The following table reports the longitudinal speed of sound, Debye temperature, elastic constant C44 and density of 10 crystals of three elements. All values were computed at the PET-OMat-S level with UPET.

```
crystal	structure	longitudinal speed of sound (km/s)	elastic Debye temperature (K)	C44 (GPa)	density (g/cm³)
TaNbN2	P-3m1	7.02	598.8	208.0	11.374
Mn2FeNi	P4/mmm	5.24	538.0	172.4	8.589
ZrTiC2	P-3m1	8.73	768.6	164.9	5.814
MgWN2	P6_3/mmc	7.20	674.2	159.3	9.916
Al2CoCu	R3m	5.75	422.5	57.8	5.488
InBiN2	R-3m	4.86	331.3	56.6	9.734
Li2InNi	F-43m	4.16	298.5	41.5	5.253
InNi4Ge3	Im-3m	4.05	175.6	15.1	8.554
NaZnP	half-Heusler	4.47	271.6	8.1	3.417
NaAuCl2	P4/mmm	2.79	112.5	7.8	5.407
```

Crystals with a higher density tend to have a higher elastic constant C44 as well. Not all crystals follow this pattern. The density is higher for InBiN2 (9.734 g/cm³) than for ZrTiC2 (5.814 g/cm³), whereas the elastic constant C44 of InBiN2 (56.6 GPa) is lower than that of ZrTiC2 (164.9 GPa). The highest density in the table is that of TaNbN2, at 11.374 g/cm³, whereas NaZnP, at 3.417 g/cm³, has the lowest. The density of Mn2FeNi (8.589 g/cm³) is close to that of InNi4Ge3 (8.554 g/cm³), whereas the elastic constant C44 is clearly different, 172.4 GPa against 15.1 GPa.